## Density and volume per atom of crystals of space group Cm that contain nitrogen

Using SevenNet-0 as implemented in SevenNet 0.13.0, the density and volume per atom of 17 crystals of space group Cm that contain nitrogen were calculated. The results are shown below.

```
crystal	density (g/cm³)	volume per atom (Å³)
Sc2AlGaInN5	5.6	11.052
YSc4AlInN7	5.1	11.753
In6PN5	6.2	17.579
TiMoCN	6.4	10.945
YSc4AlGaN7	4.8	11.379
AlGa2In3N6	6.0	13.626
YSc4Al2N7	4.4	11.247
Al3GaIn2P3N3	4.2	17.124
AlGa9In2N12	5.9	12.291
YScIn2N4	6.6	13.128
YSc4In2N7	5.7	12.374
Sc4InB2N7	4.1	12.057
AlIn2N3	5.9	14.108
Al2InBN4	4.6	10.613
Al5GaP3N3	3.1	15.238
YSc4Ga2N7	5.2	11.552
HfTa4NbN6	13.5	11.035
```

Of all entries, Al5GaP3N3 has the lowest density at 3.1 g/cm³, and HfTa4NbN6 the highest at 13.5 g/cm³. No clear connection between the volume per atom and the density can be seen among these crystals. The density of a crystal is its mean atomic mass over its volume per atom. When mass is given in u and volume in Å³, the quotient times 1.6605 is the density in g/cm³. Although their volumes per atom are close (10.945 Å³ for TiMoCN, 11.035 Å³ for HfTa4NbN6), the densities of TiMoCN and HfTa4NbN6 differ clearly: 6.4 g/cm³ against 13.5 g/cm³. For YSc4Al2N7 4.4 g/cm³, YSc4Ga2N7 5.2 g/cm³, YSc4In2N7 5.7 g/cm³, where a single element moves down its group, the density rises from each crystal to the next.